Worked example: density of states near the Fermi level, lattice parameter a and formation energy of crystals of space group P-62m that contain nickel

This table gives calculated values of density of states near the Fermi level, lattice parameter a and formation energy for 7 crystals of space group P-62m that contain nickel. The calculations were done with LDA in CP2K. Unlike the other columns, the mean atomic mass is simply worked out from the formula of each crystal.

```
crystal   DOS within 0.2 eV of the Fermi level (states/eV per atom)  a (Å)  mean atomic mass (u)  formation energy (eV/atom)
Sc6NiTe2                                                       1.29   7.59                 64.85                     -0.7734
Ni6Si2B                                                        0.42   6.01                 46.57                     -0.5298
Ni6BAs2                                                        0.25   5.97                 56.98                     -0.3332
LaZnNi                                                         0.67   7.05                 87.66                     -0.3191
Ni6Sn2B                                                        0.46   6.38                 66.71                     -0.1534
ZnNiAg                                                         0.42   6.07                 77.31                      0.0893
Ni6BC2                                                         0.46   5.18                 43.00                      0.0970
```

The largest lattice parameter a in this table is that of Sc6NiTe2, 7.59 Å, while the smallest is that of Ni6BC2, 5.18 Å. In most cases, a crystal whose mean atomic mass is higher also has a larger lattice parameter a. Compare ZnNiAg with Sc6NiTe2. Although ZnNiAg has the higher mean atomic mass of the two (77.31 u and 64.85 u), its lattice parameter a of 6.07 Å is smaller than the 7.59 Å of Sc6NiTe2. The mean lattice parameter a is 5.88 Å for the 4 crystals that contain boron, and 6.90 Å for those that do not.